Table 1 lists the outward shift of the neighbours and maximum shift of a host atom of 8 magnesium vacancies, calculated at the SevenNet-l3i5+D3(BJ) level with SevenNet.

```
crystal,crystal structure,defect,mean outward shift of neighbours (Å),max. shift of a host atom (Å)
Mg3ZnS3O,Amm2,"Mg vacancy (next to 2 O), cell of 31 atoms",0.493,0.51
MgZnO2,Cmmm,"Mg vacancy, cell of 31 atoms",0.253,0.41
MgO,P4_2/mnm,"Mg vacancy, cell of 31 atoms",0.226,0.33
MgSn2O3,P2_1/m,"Mg vacancy, cell of 23 atoms",0.186,0.66
Mg3P2,P-3m1,"Mg vacancy (6-fold site), cell of 29 atoms",0.141,0.24
Mg4ZnO5,R-3m,"Mg vacancy (site 1 of 2), cell of 39 atoms",0.105,0.11
Mg3Zn4SeS6,Cm,"Mg vacancy (site 2 of 3), cell of 27 atoms",-0.178,0.20
Mg3Zn2CdSe6,P3m1,"Mg vacancy (site 2 of 3), cell of 35 atoms",-0.267,0.29
```

There is a clear tendency for the maximum shift of a host atom to be larger in crystals whose outward shift of the neighbours is larger. For the Mg vacancy in MgZnO2 and the Mg vacancy in MgSn2O3, the trend does not hold: the outward shift of the neighbours is 0.253 Å for the Mg vacancy in MgZnO2 and 0.186 Å for the Mg vacancy in MgSn2O3, whereas the maximum shift of a host atom is 0.41 Å and 0.66 Å, respectively, so the maximum shift of a host atom of the Mg vacancy in MgZnO2 is smaller. Nor does the tendency hold for the Mg vacancy in Mg4ZnO5 and the Mg vacancy in Mg3Zn2CdSe6. Here the outward shift of the neighbours of the Mg vacancy in Mg4ZnO5, 0.105 Å, is larger than the −0.267 Å of the Mg vacancy in Mg3Zn2CdSe6, but the corresponding maximum shift of a host atom values are 0.11 Å and 0.29 Å, so the maximum shift of a host atom of the Mg vacancy in Mg4ZnO5 is smaller. Of all entries, the Mg vacancy in MgSn2O3 has the largest maximum shift of a host atom (0.66 Å) and the Mg vacancy in Mg4ZnO5 the smallest (0.11 Å). Separating the 5 crystals that contain oxygen from the rest gives mean maximum shifts of a host atom of 0.40 Å and 0.24 Å, respectively.